Here you will find 13 crystals that contain lead, each with its density and mean nearest-neighbour distance. None of these values are measured. They come from PBEsol calculations run in VASP.

\begin{tabular}{lrrr}
\hline
crystal & structure & density (g/cm³) & mean nearest-neighbour distance (Å) \\
\hline
PbHBrO & Pnma & 6.833 & 1.771 \\
ZrGePbO6 & P2 & 3.882 & 1.843 \\
Al2SnPbO6 & I-42m & 7.500 & 1.997 \\
CuPb2N2 & I4/mmm & 10.176 & 2.043 \\
CaPbO3 & cubic perovskite & 6.630 & 2.273 \\
Cs3Cd2PbF9 & P-3m1 & 5.774 & 2.437 \\
Zn2Pb2SbAsP2 & P1 & 6.364 & 2.469 \\
ZnSnPbCl6 & P312 & 4.287 & 2.553 \\
Cd4Pb4SeS7 & Cm & 5.803 & 2.617 \\
Zr2AlRh4Pb & R-3m & 10.423 & 2.638 \\
Si3Pb5 & R3m & 7.199 & 2.679 \\
Ge3Sn5Pb4 & P3m1 & 6.798 & 2.756 \\
LaPbTe2 & P4/mmm & 7.456 & 3.214 \\
\hline
\end{tabular}

Sorting by mean nearest-neighbour distance does not put the crystals in any recognisable order of density. The highest density here is that of Zr2AlRh4Pb, 10.423 g/cm³, and the lowest is that of ZrGePbO6, 3.882 g/cm³.